### Work function and mean nearest-neighbour distance across films with (100) faces

This memo reports work function and mean nearest-neighbour distance for 17 films with (100) faces. All values come from PBEsol calculations in GPAW.

\begin{tabular}{lrrrr}
\hline
crystal & crystal structure & film & work function (eV) & mean nearest-neighbour distance (Å) \\
\hline
CeNi2B2C(100) & I4/mmm & 3.6 Å & 4.133 & 1.8082 \\
FeS2(100) & Pnnm & 11.0 Å & 4.740 & 2.1506 \\
CoAuSiGe(100) & Pmn2\_1 & 5.4 Å & 4.601 & 2.3253 \\
CuSbS2(100) & Pmn2\_1 & 7.7 Å & 4.548 & 2.3685 \\
VMnSi4(100) & C2/m & 3.8 Å & 4.460 & 2.4375 \\
FeCoNi(100) & C2/m & 18.1 Å & 5.113 & 2.4478 \\
BaRh2AsP(100) & I4mm & 5.9 Å & 3.947 & 2.5108 \\
CuAu(100) & Pmmn & 4.2 Å & 4.901 & 2.5501 \\
HfTiSi3Ge(100) & C2 & 6.5 Å & 4.192 & 2.5603 \\
Ga(100) & Cmce & 6.8 Å & 4.546 & 2.5608 \\
WSiGe(100) & P4/nmm & 11.4 Å & 4.864 & 2.5825 \\
SrPd2Ge2(100) & I4/mmm & 6.6 Å & 3.692 & 2.6073 \\
TaW(100) & Cmmm & 6.4 Å & 4.137 & 2.6433 \\
TaInPd6(100) & – & 8 Å, Ta at the surface & 4.784 & 2.6521 \\
TaGa3(100) & – & 10 Å, Ga at the surface & 4.509 & 2.6780 \\
Hf2Al3(100) & Fdd2 & 9.5 Å & 4.004 & 2.7168 \\
Al2Ga(100) & C2/m & 14.1 Å & 4.179 & 2.8300 \\
\hline
\end{tabular}

Al2Ga(100) has the largest mean nearest-neighbour distance in the table, at 2.8300 Å, and CeNi2B2C(100) the smallest, at 1.8082 Å. These results do not tie the mean nearest-neighbour distance to the work function in any consistent way. CeNi2B2C(100) and Al2Ga(100) share almost the same work function (4.133 eV, 4.179 eV) and still differ clearly in mean nearest-neighbour distance (1.8082 Å, 2.8300 Å).